### Table of maximum shift of a host atom, defect formation energy, outward shift of the neighbours and density of states near the Fermi level for point defects in crystals that contain silicon

Below you find the maximum shift of a host atom, defect formation energy, outward shift of the neighbours and density of states near the Fermi level of 14 point defects in crystals that contain silicon. None of these values were measured. They were calculated with PBEsol in the unnamed code.

```
crystal	crystal structure	defect	max. shift of a host atom (Å)	defect formation energy (eV)	mean outward shift of neighbours (Å)	DOS within 0.4 eV of the Fermi level (states/eV per atom)
ThFe2SiC	Cmcm	Th-on-Fe antisite, cell of 30 atoms	0.58	3.530	0.237	0.68
Pd5PtSi3	Amm2	Pd-on-Si antisite (next to 8 Pd and 1 Pt), cell of 36 atoms	0.22	2.921	0.132	0.34
Ni2RuSi6	Immm	Si-on-Ni antisite, cell of 36 atoms	0.17	2.385	0.128	0.23
Si2GeSnC2	P3m1	Ge-on-Si antisite (next to 4 C), cell of 24 atoms	0.10	0.682	0.087	0.12
Pd5PtSi2Ge	Pm	Ge-on-Pd antisite (site 5 of 5), cell of 27 atoms	0.23	1.898	0.047	0.24
HfTiMo2Si4	C2/m	Ti-on-Mo antisite, cell of 32 atoms	0.07	-0.365	0.016	0.45
W4Si5Ge3	Cm	Si-on-Ge antisite (site 1 of 3), cell of 36 atoms	0.03	-0.661	-0.024	0.17
Si4GeC2	R3m	Si vacancy (site 4 of 8), cell of 41 atoms	0.46	-0.858	-0.032	0.21
Ti2NiPtSi2	Pmn2_1	Pt vacancy, cell of 23 atoms	0.26	3.005	-0.066	0.59
Ni2Pt2Si3Ge	Pm	Pt vacancy (site 2 of 2), cell of 31 atoms	0.21	2.037	-0.067	0.28
TaSi2	P6_222	Ta vacancy, cell of 26 atoms	0.17	3.610	-0.073	0.29
NiPt3Si4	Pm	Pt vacancy (site 3 of 3), cell of 31 atoms	0.25	1.778	-0.096	0.27
Ti4Ni3PtSi4	Pm	Ni vacancy (site 1 of 3), cell of 23 atoms	0.18	2.510	-0.165	0.59
SiGe7Sn2	Cm	Ge vacancy (site 7 of 7), cell of 29 atoms	0.51	2.466	-0.441	0.25
```

There is a tendency in the table. Crystals with a higher defect formation energy generally show a higher density of states near the Fermi level. It holds for most crystals, but not necessarily for all. Take the Si-on-Ni antisite in Ni2RuSi6 and the Ti-on-Mo antisite in HfTiMo2Si4 as a counterexample. Their defect formation energy values are 2.385 eV and −0.365 eV. Their density of states near the Fermi level values are 0.23 states/eV per atom and 0.45 states/eV per atom. So the Si-on-Ni antisite in Ni2RuSi6 has the higher defect formation energy, but its density of states near the Fermi level is lower. The Ta vacancy in TaSi2 and the Ni vacancy in Ti4Ni3PtSi4 give a further exception. Look first at the defect formation energy. The Ta vacancy in TaSi2 has 3.610 eV, and the Ni vacancy in Ti4Ni3PtSi4 has 2.510 eV. Now look at the density of states near the Fermi level. The Ta vacancy in TaSi2 has 0.29 states/eV per atom, and the Ni vacancy in Ti4Ni3PtSi4 has 0.59 states/eV per atom. So the density of states near the Fermi level of the Ta vacancy in TaSi2 is lower, even though its defect formation energy is higher. Two points about the defects. They carry no charge. Their energies are for atoms exchanged with the pure elements.